### Calculated effective electron mass and minimum direct gap of crystals that contain carbon

Below we give the effective electron mass and minimum direct gap for 8 crystals that contain carbon, as calculated with PBEsol in GPAW 26.7.0. The crystal structures come from a prior relaxation with r2SCAN. We obtain the mean atomic mass from the chemical formula, not from the calculations.

```
crystal   structure  mean atomic mass (u)  electron mass (mₑ)  minimum direct gap (eV)
CO2          P6_222                 14.67                1.25                    6.413
Si3CO8         Fmm2                 18.69                1.08                    6.277
SiCO4         P-6m2                 17.35                0.88                    6.008
CaAl2C2       P-3m1                 23.61                0.38                    1.816
MgCdC2S6        R-3                 35.31                0.49                    1.336
Cs2PtC2       P-3m1                 96.98                0.34                    1.274
K2PtC2        P-3m1                 59.46                0.26                    0.967
Ge7C5            R3                 47.37                0.32                    0.713
```

A larger effective electron mass mostly goes with a larger minimum direct gap in this set. MgCdC2S6 and CaAl2C2 illustrate a departure: the effective electron mass is 0.49 mₑ for MgCdC2S6 and 0.38 mₑ for CaAl2C2, but the minimum direct gap of MgCdC2S6 (1.336 eV) is smaller than that of CaAl2C2 (1.816 eV).

We split the table into the 3 crystals that contain oxygen and the others. Their mean effective electron mass is 1.07 mₑ and 0.36 mₑ, respectively. Of all entries, CO2 shows the largest effective electron mass, at 1.25 mₑ, while K2PtC2 shows the smallest effective electron mass, at 0.26 mₑ.